# Calculated formation energy and lattice parameter a of crystals with the Heusler structure that contain nickel

The table lists formation energy and lattice parameter a for 9 crystals with the Heusler structure that contain nickel, calculated with MACE-MPA-0 in MACE 0.3.16.

| crystal | formation energy (eV/atom) | a (Å) |
|---|---|---|
| LiZn2Ni | -0.2475 | 5.8970 |
| AlNi2W | -0.1152 | 5.9055 |
| Co2NiSn | 0.0676 | 5.9075 |
| MgNi2Ge | -0.2877 | 5.9291 |
| Ni2PdSn | -0.2271 | 6.0884 |
| MnNi2Sb | -0.1399 | 6.0896 |
| MgNi2Sn | -0.2781 | 6.1655 |
| Ni2AgSn | -0.0449 | 6.1777 |
| MgInNi2 | -0.1989 | 6.1926 |

The lattice parameter a ranges from 5.8970 Å for LiZn2Ni to 6.1926 Å for MgInNi2. Sorting the entries by lattice parameter a does not produce any clear trend in formation energy.